Calculations with LDA, run in SIESTA, gave the density of states near the Fermi level and work function of 15 films that contain aluminium, which are listed in the table. The geometries came from an earlier relaxation with PBEsol.

| crystal | crystal structure | film | DOS within 0.2 eV of the Fermi level (states/eV per atom) | work function (eV) |
|---|---|---|---|---|
| MnAlGe(100) | P4/nmm | 5.8 Å | 0.797 | 4.618 |
| AlIn3Pt2(010) | Cmmm | 18.8 Å | 0.423 | 4.541 |
| Al4NiHg(11-20) | R-3m | 8.3 Å | 0.427 | 4.316 |
| Al5Cu(100) | Cmmm | 7.9 Å | 0.405 | 4.336 |
| V2AlGa4(100) | – | 9 Å, Al at the surface | 0.590 | 4.112 |
| TiAl2CoNi2(010) | Amm2 | 4.1 Å | 0.766 | 4.567 |
| Al12Mo(001) | Im-3 | 11.3 Å | 0.449 | 3.998 |
| AlFe(110) | CsCl type | 8.3 Å | 1.019 | 4.617 |
| Al5Co2NiIr2(110) | – | 8 Å, Al at the surface | 0.605 | 4.399 |
| MnAlNi2(110) | Heusler | 6.1 Å | 0.638 | 4.777 |
| Al2CoRu(110) | P4/mmm | 8.2 Å | 1.000 | 4.859 |
| Al5Ni2(100) | C2/m | 4.4 Å | 0.592 | 4.275 |
| AlCo2Cu2(110) | Imm2 | 6.2 Å | 0.851 | 4.933 |
| Al3Ir(010) | C2/m | 5.8 Å | 0.441 | 4.258 |
| ZrAlCu2(110) | Heusler | 8.7 Å | 0.484 | 4.272 |

Crystals with a higher density of states near the Fermi level mostly had a larger work function as well. Comparing V2AlGa4(100) with AlIn3Pt2(010) went against the tendency: the density of states near the Fermi level of V2AlGa4(100) was higher (0.590 states/eV per atom against 0.423 states/eV per atom), yet its work function was smaller (4.112 eV against 4.541 eV). The 4 crystals that contain cobalt had a mean density of states near the Fermi level of 0.805 states/eV per atom, against 0.570 states/eV per atom for the remaining crystals.